For 12 crystals of two elements, the density of states near the Fermi level and Fermi velocity below were calculated with PBE in Elk 10.4.9. A separate method, PBEsol, was used to relax the structures first. The mean atomic mass is not a calculated result. It follows from the formula.

| crystal | mean atomic mass (u) | DOS within 0.2 eV of the Fermi level (states/eV per atom) | mean Fermi velocity (×10⁵ m/s) |
|---|---|---|---|
| InBi (CsCl type) | 161.90 | 0.6 | 11.648 |
| TaNb2 (I4/mmm) | 122.25 | 1.4 | 4.926 |
| TiTa (Cmmm) | 114.41 | 1.7 | 3.606 |
| Cu3Pt (Cu3Au type) | 96.43 | 0.5 | 5.135 |
| MnPd (CsCl type) | 80.68 | 0.6 | 5.938 |
| TiRh (CsCl type) | 75.39 | 1.4 | 3.520 |
| ZnSe (rock salt) | 72.18 | 0.3 | 5.028 |
| Y2C (R-3m) | 63.27 | 0.9 | 2.241 |
| LuH2 (fluorite) | 59.00 | 0.2 | 7.226 |
| AlCu3 (P4/mmm) | 54.41 | 0.3 | 10.657 |
| RuSi2 (fluorite) | 52.41 | 0.7 | 5.779 |
| Sc2C (P-3m1) | 33.97 | 0.9 | 2.124 |

- Crystals with a higher Fermi velocity mostly have a lower density of states near the Fermi level.
- Compare InBi and ZnSe: InBi has the higher Fermi velocity (11.648 ×10⁵ m/s, 5.028 ×10⁵ m/s), but the higher density of states near the Fermi level (0.6 states/eV per atom, 0.3 states/eV per atom).
- Another exception follows from TiTa and Sc2C. Although TiTa has a higher Fermi velocity (3.606 ×10⁵ m/s, against 2.124 ×10⁵ m/s for Sc2C), its density of states near the Fermi level is higher: 1.7 states/eV per atom against 0.9 states/eV per atom.
- At 11.648 ×10⁵ m/s, the Fermi velocity of InBi is the highest. At 2.124 ×10⁵ m/s, that of Sc2C is the lowest.